### Point defects in crystals that contain copper: change in volume per atom and distance to the site's neighbours

Here are 8 point defects in crystals that contain copper with their change in volume per atom and distance to the site's neighbours. The values come from WC calculations run in SIESTA 5.4.2.

```
crystal       crystal structure                      defect  change in volume (%)  mean distance to neighbours (Å)
Cu2PbO2                    C2/c                      25% Zn                  0.79                           1.9201
Ba2CuSeO2                P4/mmm   P-doped, cell of 24 atoms                  3.77                           2.1408
ZnCu2GeSe2S2             Pmn2_1                     12.5% I                  3.71                           2.6997
Co3Ni2Cu                  P-3m1                    16.7% Fe                  0.61                           2.4777
Cu2O                      Pn-3m   F-doped, cell of 24 atoms                  2.62                           1.9782
GaInCu2Se4                  I-4  Hg-doped, cell of 32 atoms                  1.00                           2.6426
ZnCu2GeS4                 I-42m                    12.5% Cl                  3.51                           2.5203
InCuTe2                   I-42d                      25% Bi                  1.53                           2.7608
```

Comparing the distance to the site's neighbours with the change in volume per atom across the table, there is no clear pattern.